The workflow computed density, minimum optical phonon frequency, elastic constant C44 and elastic constant C12 for 14 crystals of space group P4/mmm that contain nitrogen. It used PET-OMat-S as the method and UPET as the program. The results are collected in the following table.

```
crystal    density (g/cm³)  min. optical phonon at Γ (cm⁻¹)  C44 (GPa)  C12 (GPa)
LaVN2                6.356                           −362.6      93.63     101.86
TiNb2N3              7.176                           −184.3      56.54     273.14
Mg6Zn2AlN            2.442                           −155.3       1.40       9.48
Cu2PbPN              7.671                           −139.7       0.69     107.93
ScAl2InN4            5.276                           −132.4     170.11      50.53
Mg6Zn2GaN            2.883                           −124.5       6.60      12.17
TaCrN2              10.902                           −113.7      51.48     254.79
Na2PbPN              4.960                           −110.2      25.75       3.61
SmTi2AlN             5.538                            −54.0      42.21     117.83
BaNa2NCl             3.099                            −28.1      17.24      16.57
Zr2TiNbN4            6.967                            102.1      94.87     129.84
Zr3HfN4              8.780                            115.1     100.01     200.91
SrMnNO2              5.150                            116.8      55.82      56.32
TiAlN2               4.654                            255.7     145.08      96.85
```

As a rule, the density is higher in crystals whose elastic constant C12 is higher. The tendency does not hold for every pair. For TiNb2N3, the elastic constant C12 is higher than for Zr3HfN4 (273.14 GPa and 200.91 GPa), but the density is lower (7.176 g/cm³ and 8.780 g/cm³). Negative entries in the phonon table denote imaginary frequencies. An imaginary frequency means the structure is not stable in this form.